The table below lists volume per atom, Young's modulus and Poisson's ratio for 7 crystals that contain thallium, all calculated with r2SCAN+rVV10 in VASP.

```
crystal	structure	volume per atom (Å³)	Young's modulus (GPa)	Poisson's ratio
TlI	rock salt	42.3	18	0.34
TlI	Cmcm	38.5	21	0.31
TlI	CsCl type	36.9	27	0.30
Tl2Te5	I4/m	35.1	35	0.22
AlTlSe2	I4/mcm	25.9	47	0.28
AlGaTl2Se4	I-42m	25.9	44	0.29
GaTlSe2	I4/mcm	25.9	42	0.30
```

For the 3 entries that contain selenium, the mean volume per atom comes to 25.9 Å³. The remaining crystals average 38.2 Å³. Mostly, the crystals with a larger volume per atom show a lower Young's modulus.